The following table gathers calculated density and volume per atom for 9 crystals of three elements. The calculations were performed in the unnamed plane-wave code at the PBE level. The column giving the mean atomic mass is derived from the formula, not from the calculations.

| crystal | structure | mean atomic mass (u) | density (g/cm³) | volume per atom (Å³) |
|---|---|---|---|---|
| Mg3S2O | P4/mmm | 26 | 1.9 | 21.92 |
| CrCdB3 | cubic perovskite | 39 | 4.1 | 16.12 |
| ZnBe5Se6 | P31m | 49 | 4.4 | 18.29 |
| Mn2RuSe4 | R-3m | 75 | 6.7 | 18.53 |
| Mn2RuSe4 | P6/mmm | 75 | 3.4 | 36.28 |
| AlIn2As3 | Imm2 | 80 | 4.9 | 27.33 |
| Lu2SiBr2 | P4mm | 108 | 4.1 | 43.12 |
| GeSb2Te4 | Cm | 118 | 6.1 | 32.29 |
| TaBeBi3 | cubic perovskite | 163 | 10.8 | 25.23 |

The extremes of density are found in TaBeBi3 (10.8 g/cm³) and Mg3S2O (1.9 g/cm³). Taken as a whole, the table shows the mean atomic mass increasing with the density, albeit not in every case.

The tendency does not hold for Mn2RuSe4 (R-3m) and Lu2SiBr2. Although the density of Mn2RuSe4 (R-3m) is higher (6.7 g/cm³ as against 4.1 g/cm³), its mean atomic mass of 75 u is lower than the 108 u of Lu2SiBr2. Although its atoms are heavier, Lu2SiBr2 is less dense than Mn2RuSe4 (R-3m). This follows entirely from the volume per atom, which is 43.12 Å³ for Lu2SiBr2 but only 18.53 Å³ for Mn2RuSe4 (R-3m).